Calculations with PBEsol, run in VASP 6.6.1, provide the formation energy and mean nearest-neighbour distance of the 8 crystals of space group R-3m in the table below.

| crystal | formation energy (eV/atom) | mean nearest-neighbour distance (Å) |
|---|---|---|
| Y2Al5N7 | -1.318 | 2.121 |
| Na4PdPt | 0.203 | 2.905 |
| BaNa6P | -0.043 | 3.115 |
| Y2Sc2InN5 | -1.515 | 2.314 |
| HoScSb2 | -0.941 | 2.955 |
| HfTiN2 | -1.945 | 2.169 |
| SrZrAs2 | -1.171 | 2.823 |
| CoRuSi2Ge2 | -0.266 | 2.349 |

Crystals with a larger mean nearest-neighbour distance mostly have a higher formation energy as well. The tendency does not hold for BaNa6P and Na4PdPt. Although BaNa6P has a larger mean nearest-neighbour distance (3.115 Å against 2.905 Å), its formation energy is lower than that of Na4PdPt (-0.043 eV/atom against 0.203 eV/atom). The mean nearest-neighbour distance ranges from 2.121 Å for Y2Al5N7 to 3.115 Å for BaNa6P. A similar mean nearest-neighbour distance, 2.314 Å for Y2Sc2InN5 and 2.349 Å for CoRuSi2Ge2, does not bring a similar formation energy. The values are -1.515 eV/atom and -0.266 eV/atom.